This page collects 9 crystals of space group Amm2 that contain germanium together with their volume per atom and bulk modulus, which we calculated with PBEsol using VASP.

```
crystal   volume per atom (Å³)  bulk modulus (GPa)
W2Si3Ge                 13.760              222.26
TiTaGe2                 16.124              156.46
Si7Ge                   20.351               90.66
Si5Ge3                  20.963               84.83
Si5Ge2Sn                22.282               76.97
Si5GeSn2                23.564               73.11
BaGeO3                  13.933               72.84
La2SiGe                 25.344               69.91
HfGeO4                  23.505               19.36
```

The bulk modulus and the volume per atom broadly move in opposite directions here, with a higher bulk modulus typically paired with a smaller volume per atom. The tendency does not hold for Si5Ge3 and BaGeO3. Although the bulk modulus of Si5Ge3 is higher (84.83 GPa against 72.84 GPa), its volume per atom is larger than that of BaGeO3 (20.963 Å³ against 13.933 Å³). The highest bulk modulus in the table belongs to W2Si3Ge (222.26 GPa), and the lowest to HfGeO4 (19.36 GPa). A similar bulk modulus does not guarantee a similar volume per atom, as Si5GeSn2 and BaGeO3 show. Their bulk modulus values are 73.11 GPa and 72.84 GPa, but their volume per atom values are 23.564 Å³ and 13.933 Å³.